**Calculated surface energy and mean nearest-neighbour distance of films that contain sulfur**

I calculated surface energy and mean nearest-neighbour distance for 17 films that contain sulfur with PET-OMat-S, using UPET. The results are collected in the table below.

```
crystal           crystal structure    film  surface energy (J/m²)  mean nearest-neighbour distance (Å)
CoMo2S4(100)                   C2/m   5.5 Å                   2.29                               2.2012
ScInS3(10-10)              P6_3/mmc   3.6 Å                   0.35                               2.5270
NiSbS(001)                    P2_13   5.9 Å                   0.41                               2.3517
Ga2In2Te5S(010)                  Cm   4.2 Å                   0.14                               2.5983
ZnS(10-10)                   P6_3mc  16.7 Å                   0.52                               2.3076
CdHg4S5(100)                   Imm2   6.2 Å                   0.23                               2.5247
PbS(001)                  rock salt   5.9 Å                   0.09                               2.6873
ZnSiCS(11-20)                   R3m   6.6 Å                   0.76                               1.9599
Mg3TeSeS(11-20)                P3m1   6.4 Å                   0.39                               2.5154
Pb3SeS2(11-20)                P-3m1   8.4 Å                   0.24                               2.7833
Li4SeS(11-20)                  R-3m   6.2 Å                   0.46                               2.4305
MgZn2CdS4(11-20)               P3m1   3.9 Å                   0.31                               2.3301
MgS(001)                  rock salt  10.4 Å                   0.38                               2.5658
TiCrS2(10-10)                 P-3m1   8.8 Å                   0.61                               2.4090
LiNbS2(11-20)              P6_3/mmc   8.4 Å                   1.33                               2.4394
MgCdS2(11-20)                  P3m1   6.1 Å                   0.44                               2.4383
Pb6SeS5(100)                   C2/m   6.4 Å                   0.46                               2.6804
```

Sorting by surface energy shows a tendency: the crystals with a higher surface energy mostly have a smaller mean nearest-neighbour distance. Pb6SeS5(100) and MgZn2CdS4(11-20) are an exception. Pb6SeS5(100) has the higher surface energy (0.46 J/m² against 0.31 J/m²). Yet its mean nearest-neighbour distance is larger, at 2.6804 Å against 2.3301 Å. The largest value of surface energy in this set, 2.29 J/m², is that of CoMo2S4(100). The smallest, 0.09 J/m², is that of PbS(001).